The table lists the calculated mean nearest-neighbour distance and longitudinal speed of sound of 15 crystals that contain tantalum, obtained at the MACE-MPA-0 level with MACE 0.3.16. The average atomic mass came from the formula alone, not from the calculations.

| crystal | mean nearest-neighbour distance (Å) | longitudinal speed of sound (km/s) | mean atomic mass (u) |
|---|---|---|---|
| Ta4SnPbC4 (P3m1) | 2.17 | 3.72 | 110 |
| TaWSi2Ge2 (P4mm) | 2.66 | 5.67 | 94 |
| TaSeO (Cmmm) | 2.24 | 4.91 | 92 |
| Ta3Nb3As2P4 (Cm) | 2.53 | 6.23 | 91 |
| TiTa3Co8 (P-4m2) | 2.50 | 5.29 | 89 |
| Ta2Al3Co (R-3m) | 2.59 | 5.81 | 84 |
| Ta2MoN3 (P-6) | 2.05 | 5.51 | 83 |
| Ta2WSi6 (C222) | 2.56 | 7.37 | 79 |
| TaNb2AlCo8 (Cm) | 2.48 | 5.92 | 72 |
| Hf2Ta3O10 (C2/m) | 2.17 | 6.00 | 71 |
| LuTaO4 (Cmmm) | 2.03 | 5.72 | 70 |
| TaNb7P8 (Fmm2) | 2.51 | 6.95 | 67 |
| Lu2TaNbO8 (Immm) | 2.03 | 5.99 | 63 |
| Y2TaAsO8 (Cm) | 1.96 | 6.20 | 47 |
| TaSi5C6 (P3m1) | 1.92 | 8.74 | 33 |

Where the mean atomic mass was higher, the longitudinal speed of sound was usually lower. Not every pair followed this tendency. Ta3Nb3As2P4 had the higher mean atomic mass (91 u against 70 u for LuTaO4), yet its longitudinal speed of sound was higher: 6.23 km/s against 5.72 km/s. For the 3 crystals that contain silicon, the average longitudinal speed of sound was 7.26 km/s. The remaining crystals averaged 5.69 km/s. The longitudinal speed of sound ranged from 3.72 km/s for Ta4SnPbC4 to 8.74 km/s for TaSi5C6.